The table lists the density and minimum optical phonon frequency of 20 crystals of space group Pmm2. All values were calculated with PBEsol in VASP 6.6.1.

| crystal | density (g/cm³) | min. optical phonon at Γ (cm⁻¹) |
|---|---|---|
| MnFe3 | 9.3 | 165.81 |
| Al2GaBAs4 | 4.4 | 68.85 |
| PdIrSi2 | 10.8 | 111.73 |
| Sc2GaInN4 | 6.1 | −37.77 |
| TiVN2 | 5.9 | 253.92 |
| Mg3HgTe3S | 4.6 | 24.86 |
| NiCu2Ag3Sn2 | 9.8 | 45.71 |
| BaHf2PbO6 | 9.3 | 34.65 |
| K2TaNbO6 | 5.8 | −125.94 |
| TaNbSiC | 9.2 | 124.34 |
| AlGaIn2Bi2As2 | 6.2 | 23.91 |
| Si3GeC4 | 4.0 | 214.49 |
| MgCdTeSe | 4.7 | 44.53 |
| YCuTeO | 6.0 | 56.50 |
| Sr2HfTiO6 | 6.4 | −143.61 |
| PtRhMo2 | 13.9 | 121.04 |
| Cd3HgTe3S | 6.2 | 23.19 |
| BaPbPBr | 4.4 | −35.65 |
| GaInBiAs | 6.5 | 29.11 |
| TiSnPb2O6 | 8.5 | −35.04 |

Of all entries, the minimum optical phonon frequency of TiVN2 is highest (253.92 cm⁻¹). That of Sr2HfTiO6 is lowest (−143.61 cm⁻¹). A clear link between density and minimum optical phonon frequency is not seen here. Averaged over the 5 crystals that contain oxygen, the minimum optical phonon frequency is −42.69 cm⁻¹. Averaged over the others, it is 78.54 cm⁻¹. Negative values in the table stand for imaginary frequencies. Where such a value appears, the structure is not stable in the form given.